We ran GFN1-xTB calculations in tblite for 11 point defects in crystals that contain silicon, and the table gives their distance to the site's neighbours and change in volume per atom.

| crystal | crystal structure | defect | mean distance to neighbours (Å) | change in volume (%) |
|---|---|---|---|---|
| Si3GeSn2 | P3m1 | 25% P | 2.389 | -5.51 |
| Si2Sn | P3m1 | 4.17% Al | 2.530 | -4.28 |
| Si5Ge3 | Pmm2 | P-doped, +1.5% biaxial strain in the (001) plane, cell of 32 atoms | 2.395 | -0.75 |
| Si4GeSn | P3m1 | 4.17% P | 2.498 | -0.72 |
| Si3Ge4Sn | Pmm2 | 6.25% As | 2.550 | -0.67 |
| Si5Ge3Sn2 | R3m | 16.7% As | 2.582 | -0.54 |
| Si5Ge3SnC3 | P3m1 | 6.67% Al | 2.034 | -0.21 |
| Si3SnC4 | P3m1 | Ga-doped, −1.5% biaxial strain in the (0001) plane, cell of 32 atoms | 2.024 | 0.13 |
| SiGe3 | R-3m | Ga-doped, +1% biaxial strain in the (0001) plane, cell of 32 atoms | 2.526 | 0.46 |
| CoSi2 | fluorite | Ga-doped, cell of 24 atoms | 2.423 | 1.02 |
| NiSi | Pmmn | 6.25% Zn, +0.75% biaxial strain in the (001) plane | 2.648 | 1.56 |

For the change in volume per atom, the two ends of the table are Si3GeSn2 with 25% P at -5.51 % and NiSi with 6.25% Zn at 1.56 %. The distances to the site's neighbours do not follow the changes in volume per atom in any recognisable pattern.